## Calculated surface energy and mean nearest-neighbour distance of films that contain silver

For 7 films that contain silver we calculated the surface energy and mean nearest-neighbour distance with PET-OMAD-S, using UPET. The results are collected in the table below.

| crystal | crystal structure | film | surface energy (J/m²) | mean nearest-neighbour distance (Å) |
|---|---|---|---|---|
| BaAgO2(001) | Cmcm | 8.7 Å | 0.55 | 2.18 |
| Ag2SiSe3(010) | Cmc2_1 | 10.8 Å | 0.18 | 2.36 |
| Al3Cu2Ag(110) | P2/m | 4.8 Å | 0.94 | 2.41 |
| Cu2AgPt(110) | Pmm2 | 8.8 Å | 1.36 | 2.57 |
| AlAgTe2(11-20) | R-3m | 6.1 Å | 0.58 | 2.75 |
| AgPtBi2(11-20) | P-3m1 | 8.9 Å | 0.72 | 2.75 |
| Ti3Ag(0001) | P6_3/mmc | 9.6 Å | 1.78 | 2.80 |

Of the crystals considered, Ti3Ag(0001) has the largest mean nearest-neighbour distance, at 2.80 Å, whereas BaAgO2(001), at 2.18 Å, has the smallest. Crystals with a larger mean nearest-neighbour distance generally have a higher surface energy as well. The comparison of AlAgTe2(11-20) with Al3Cu2Ag(110) runs counter to this trend. Although AlAgTe2(11-20) has the larger mean nearest-neighbour distance of the two (2.75 Å against 2.41 Å), its surface energy is lower (0.58 J/m² against 0.94 J/m²).